# A table of crystals of space group C2/m with their maximum zone-centre phonon frequency without LO shift, density and minimum optical phonon frequency

Using UPET 0.3.1 with PET-OMat-S, the maximum zone-centre phonon frequency without LO shift, density and minimum optical phonon frequency were calculated for each of 9 crystals of space group C2/m, and the table records the results.

| crystal | max. phonon at Γ, no LO shift (cm⁻¹) | density (g/cm³) | min. optical phonon at Γ (cm⁻¹) |
|---|---|---|---|
| Hf2Ta3 | 129.3 | 15.13 | 36.1 |
| Ta5VC6 | 695.5 | 13.00 | -68.0 |
| Ni3Pd2 | 248.2 | 10.16 | 104.4 |
| Fe2Co4Ni | 271.0 | 8.68 | 115.8 |
| Fe5Ni2 | 302.9 | 8.19 | 85.4 |
| TaNb3P4 | 407.7 | 7.33 | -88.0 |
| GaIn5Sb6 | 137.1 | 6.73 | -33.8 |
| MnRu3O8 | 659.5 | 6.30 | 173.6 |
| SiGePb | 387.0 | 6.11 | 21.8 |

We found no clear connection between maximum zone-centre phonon frequency without LO shift and minimum optical phonon frequency among these crystals. We split the table into the 3 crystals that contain tantalum and the others. The mean minimum optical phonon frequency was -40.0 cm⁻¹ for the first group and 77.9 cm⁻¹ for the second. In this set, the minimum optical phonon frequency ranged from -88.0 cm⁻¹ for TaNb3P4 to 173.6 cm⁻¹ for MnRu3O8.

We read each negative entry in the phonon table as an imaginary frequency. Such a frequency meant that the structure, as it was built, was not stable.